**Results for crystals of space group P3m1: mean nearest-neighbour distance, elastic constant C33 and density**

For 10 crystals of space group P3m1, the mean nearest-neighbour distance, elastic constant C33 and density were calculated with MACE-MPA-0+D3(BJ), using MACE 0.3.16. The values are collected below.

| crystal | mean nearest-neighbour distance (Å) | C33 (GPa) | density (g/cm³) |
|---|---|---|---|
| AlGaPN | 2.028 | 197.7 | 3.8 |
| ScAlSe3 | 2.468 | 61.3 | 4.3 |
| Mg2AsCl | 2.532 | 98.9 | 2.9 |
| BiSb5Se6 | 2.855 | 49.8 | 6.6 |
| Zr2TiSe3S3 | 2.555 | 50.3 | 4.7 |
| Cd4Hg2SeS5 | 2.556 | 81.9 | 5.8 |
| VSnS4 | 2.470 | 63.3 | 4.2 |
| Ga3In5S8 | 2.471 | 46.5 | 4.3 |
| Zn3Cd2HgSe6 | 2.534 | 105.4 | 5.9 |
| MgZnCd2Te4 | 2.755 | 75.0 | 5.2 |

The mean nearest-neighbour distances do not follow the elastic constants C33 in any clear way in these data. No crystal here has an elastic constant C33 above that of AlGaPN, which is 197.7 GPa, and none has one below that of Ga3In5S8, which is 46.5 GPa.